The maximum shift of a host atom and maximum gap near the Fermi level of 10 point defects in crystals that contain bismuth were computed in the unnamed plane-wave code at the PBEsol level and are listed here.

```
crystal    crystal structure                                                                      defect  max. shift of a host atom (Å)  max. gap near the Fermi level (eV)
ScAl2BiO6                 R3                                           Li interstitial, cell of 41 atoms                           1.15                                 2.9
CdBiBrO2              P2_1/m                                                Cd vacancy, cell of 29 atoms                           0.84                                 2.3
LaBi2ClO4             P4/mmm                                         La-on-Bi antisite, cell of 32 atoms                           0.16                                 1.8
Li3BiO4                 P2/c                                  Li vacancy (site 2 of 3), cell of 31 atoms                           0.26                                 1.6
Ag2BiO3                   Pc                                            O interstitial, cell of 25 atoms                           0.87                                 1.0
GeBi2Te4                   –                                         Ge vacancy, sheet, cell of 27 atoms                           0.35                                 0.9
Mg3BiSb                 P3m1  O interstitial, −0.8% biaxial strain in the (0001) plane, cell of 46 atoms                           0.84                                 0.3
YNiBi           half-Heusler                                           Bi interstitial, cell of 25 atoms                           0.22                                 0.3
BiFeO3                   R3c                                                Fe vacancy, cell of 39 atoms                           0.27                                 0.3
CaZnBiF               P4/nmm                                            H interstitial, cell of 33 atoms                           1.20                                 0.3
```

The largest maximum shift of a host atom in the table belongs to the H interstitial in CaZnBiF, at 1.20 Å, and the smallest to the La-on-Bi antisite in LaBi2ClO4, at 0.16 Å. Sorting by the maximum shift of a host atom leaves the maximum gap near the Fermi level without a clear pattern.